### Change in volume per atom, distance to the site's neighbours and density of states near the Fermi level of point defects in crystals that contain silicon

All values in the table are calculated results: the change in volume per atom, distance to the site's neighbours and density of states near the Fermi level of 11 point defects in crystals that contain silicon, obtained with PBE in VASP 6.6.1.

```
crystal     crystal structure                      defect  change in volume (%)  mean distance to neighbours (Å)  DOS within 0.4 eV of the Fermi level (states/eV per atom)
Co4NiSi10                R-3m  Ge-doped, cell of 45 atoms                   0.5                            2.369                                                        0.3
Si3GeSn2                 P3m1                     12.5% P                  -3.2                            2.393                                                        0.2
NiPtSi2                Pmn2_1                      25% Fe                  -3.6                            2.501                                                        0.3
W2MoSi6                  Fmmm  Nb-doped, cell of 27 atoms                   0.8                            2.645                                                        0.2
PdPt3Si3Ge                 Pm                    8.33% Al                   0.2                            2.648                                                        0.3
Ti3NiSi4               Pmc2_1                    8.33% Ta                   0.2                            2.664                                                        0.5
Ni3PtSi4                   R3                    6.25% Al                   0.1                            2.688                                                        0.4
Ti2NiPtSi4                 Pm                    6.25% Bi                   3.4                            2.845                                                        0.5
Ti3TaSi4                 Pmmm                    6.25% As                   1.3                            2.867                                                        0.6
TaSi2                    Fddd                      25% Zr                   2.5                            2.914                                                        0.3
LaSi                     Cmcm                    12.5% Zr                  -4.0                            3.371                                                        0.7
```

In this table we could not see any clear relation between the change in volume per atom and the distance to the site's neighbours. The 3 crystals that contain titanium have a mean change in volume per atom of 1.6 %, compared with -0.8 % for the others.